For each of 10 crystals of two elements, we calculated the entropy at 298 K, elastic constant C13, maximum zone-centre phonon frequency without LO shift and linear thermal expansion coefficient at 300 K with PET-OMAD-S, using UPET 0.3.1.

```json
[
  {"crystal": "NbIr", "structure": "P4/mmm", "entropy at 298 K (J/(K·mol of atoms))": 37.0, "C13 (GPa)": 212.29, "max. phonon at Γ, no LO shift (cm⁻¹)": 206.54, "linear thermal expansion at 300 K (×10⁻⁶/K)": 8.5},
  {"crystal": "NbRh", "structure": "P4/mmm", "entropy at 298 K (J/(K·mol of atoms))": 34.8, "C13 (GPa)": 180.95, "max. phonon at Γ, no LO shift (cm⁻¹)": 211.12, "linear thermal expansion at 300 K (×10⁻⁶/K)": 11.3},
  {"crystal": "TaMo", "structure": "P4/nmm", "entropy at 298 K (J/(K·mol of atoms))": 33.1, "C13 (GPa)": 155.68, "max. phonon at Γ, no LO shift (cm⁻¹)": 253.05, "linear thermal expansion at 300 K (×10⁻⁶/K)": 5.8},
  {"crystal": "CuW", "structure": "P4/nmm", "entropy at 298 K (J/(K·mol of atoms))": 35.1, "C13 (GPa)": 143.43, "max. phonon at Γ, no LO shift (cm⁻¹)": 224.09, "linear thermal expansion at 300 K (×10⁻⁶/K)": 8.5},
  {"crystal": "Hf2Cu", "structure": "I4/mmm", "entropy at 298 K (J/(K·mol of atoms))": 43.0, "C13 (GPa)": 98.69, "max. phonon at Γ, no LO shift (cm⁻¹)": 155.15, "linear thermal expansion at 300 K (×10⁻⁶/K)": 10.7},
  {"crystal": "LuAg2", "structure": "I4/mmm", "entropy at 298 K (J/(K·mol of atoms))": 44.9, "C13 (GPa)": 67.53, "max. phonon at Γ, no LO shift (cm⁻¹)": 136.68, "linear thermal expansion at 300 K (×10⁻⁶/K)": 14.8},
  {"crystal": "Ni3Se2", "structure": "R32", "entropy at 298 K (J/(K·mol of atoms))": 29.7, "C13 (GPa)": 65.40, "max. phonon at Γ, no LO shift (cm⁻¹)": 279.68, "linear thermal expansion at 300 K (×10⁻⁶/K)": 12.3},
  {"crystal": "InNi", "structure": "P6/mmm", "entropy at 298 K (J/(K·mol of atoms))": 36.6, "C13 (GPa)": 63.19, "max. phonon at Γ, no LO shift (cm⁻¹)": 244.89, "linear thermal expansion at 300 K (×10⁻⁶/K)": 12.0},
  {"crystal": "LaZn5", "structure": "P6/mmm", "entropy at 298 K (J/(K·mol of atoms))": 40.5, "C13 (GPa)": 54.80, "max. phonon at Γ, no LO shift (cm⁻¹)": 220.99, "linear thermal expansion at 300 K (×10⁻⁶/K)": 21.9},
  {"crystal": "CuI", "structure": "wurtzite", "entropy at 298 K (J/(K·mol of atoms))": 44.8, "C13 (GPa)": 34.18, "max. phonon at Γ, no LO shift (cm⁻¹)": 156.45, "linear thermal expansion at 300 K (×10⁻⁶/K)": 13.2}
]
```

At the two ends of the elastic constant C13 range stand NbIr, at the top with 212.29 GPa, and CuI, at the bottom with 34.18 GPa. Crystals with a larger linear thermal expansion coefficient at 300 K tend to have a lower elastic constant C13, though not without exceptions. Compare NbRh and CuW. The linear thermal expansion coefficient at 300 K of NbRh (11.3 ×10⁻⁶/K) is larger than that of CuW (8.5 ×10⁻⁶/K), but the elastic constant C13 of NbRh (180.95 GPa) is higher than that of CuW (143.43 GPa).